Computed band gap, density and formation energy in crystals that contain lead

The following table gives the band gap, density and formation energy of 7 crystals that contain lead. Every value in it was calculated with LDA in Quantum ESPRESSO 7.5.

```
crystal   structure  band gap (eV)  density (g/cm³)  formation energy (eV/atom)
PbSO3        P2_1/m          3.364              6.9                     −1.6129
ZrPbSeO2     P4/mmm          0.835              7.5                     −2.0367
MgPb2S3       P-3m1          0.196              6.7                     −0.8945
HgPtPb         Imma          0.000             15.9                     −0.0707
Pb5Te2S3     I4/mmm          0.000              8.2                     −0.4652
Pb3TeS2      I4/mmm          0.000              8.2                     −0.4739
GePb5C4         R3m          0.000              9.6                      1.3283
```

On the whole, crystals with a higher formation energy also have a higher density, though the rule is not strict. I would point to MgPb2S3 and ZrPbSeO2 as a case that goes against this. Although MgPb2S3 has the higher formation energy (−0.8945 eV/atom, compared with −2.0367 eV/atom), its density (6.7 g/cm³) is lower than that of ZrPbSeO2 (7.5 g/cm³). If we sort the table by density, MgPb2S3 comes at one end with 6.7 g/cm³ and HgPtPb at the other with 15.9 g/cm³.